## Point defects in crystals that contain thallium: distance to the site's neighbours and change in volume per atom

We calculated the distance to the site's neighbours and change in volume per atom of 12 point defects in crystals that contain thallium with PBE, using VASP. The results are summarized in the table.

```
crystal   crystal structure                                                              defect  mean distance to neighbours (Å)  change in volume (%)
Tl2PdCl4             P4/mmm                                          Cd-doped, cell of 28 atoms                             2.97                −2.731
InTl                   R-3m                                          Ag-doped, cell of 32 atoms                             3.36                −1.790
MgTlH3     cubic perovskite                                          Cd-doped, cell of 40 atoms                             2.81                −1.607
TlMo3Te3             P6_3/m                                                            16.7% Se                             2.68                −1.603
YMgTl                 P-62m                                                            11.1% Al                             3.28                −0.647
Tl3AsSe3                R3m                                           S-doped, cell of 28 atoms                             2.26                −0.464
LaTl3            Cu3Au type                                          Cd-doped, cell of 32 atoms                             3.44                −0.324
Tl                      hcp  Pb-doped, −1% biaxial strain in the (0001) plane, cell of 36 atoms                             3.53                −0.135
TlBi2                P6/mmm                                          Ge-doped, cell of 36 atoms                             3.70                −0.132
TlAgTe                 Pnma                                                            12.5% Cd                             3.61                 0.298
NaTlO2                 R-3m                                           N-doped, cell of 28 atoms                             2.47                 0.742
ZnGaTlO4                R3m                                          Cl-doped, cell of 28 atoms                             2.32                 4.928
```

The change in volume per atom ranges from −2.731 % for Cd-doped Tl2PdCl4 to 4.928 % for Cl-doped ZnGaTlO4. No clear trend links the distance to the site's neighbours to the change in volume per atom in the data shown.